We calculated the distance to the site's neighbours, change in volume per atom and maximum gap near the Fermi level of 8 point defects in crystals that contain nitrogen with LDA, using VASP, and collect the results here.

| crystal | crystal structure | defect | mean distance to neighbours (Å) | change in volume (%) | max. gap near the Fermi level (eV) |
|---|---|---|---|---|---|
| Zn4Si3GeN8 | P-4 | B-doped, cell of 32 atoms | 1.625 | -3.156 | 2.349 |
| YAlGaN3 | Cm | Ge-doped, cell of 36 atoms | 1.858 | -0.376 | 2.019 |
| Ge3N4 | Fd-3m | V-doped, cell of 28 atoms | 1.871 | 0.464 | 1.376 |
| MgGeN2 | Pna2_1 | Cu-doped, cell of 32 atoms | 2.026 | -0.738 | 2.088 |
| Sc3In2N5 | Immm | Al-doped, cell of 30 atoms | 2.141 | -1.439 | 1.046 |
| Sc3AlIn2N6 | C2/m | 16.7% C | 2.236 | 1.958 | 1.069 |
| Si2GeN4 | P2_1/m | S-doped, cell of 28 atoms | 2.316 | 2.995 | 1.696 |
| Mg2SiGeN4 | Pc | S-doped, cell of 32 atoms | 2.335 | 4.459 | 2.630 |

Of all the crystals listed, S-doped Mg2SiGeN4 has the largest distance to the site's neighbours (2.335 Å) and B-doped Zn4Si3GeN8 the smallest (1.625 Å). The change in volume per atom and the distance to the site's neighbours tend to move in the same direction here, so crystals with a larger change in volume per atom generally have a larger distance to the site's neighbours. The trend does not hold for Ge-doped YAlGaN3 and Al-doped Sc3In2N5. With -0.376 % against -1.439 %, Ge-doped YAlGaN3 has the larger change in volume per atom, and still its distance to the site's neighbours, at 1.858 Å, is smaller than that of Al-doped Sc3In2N5, at 2.141 Å.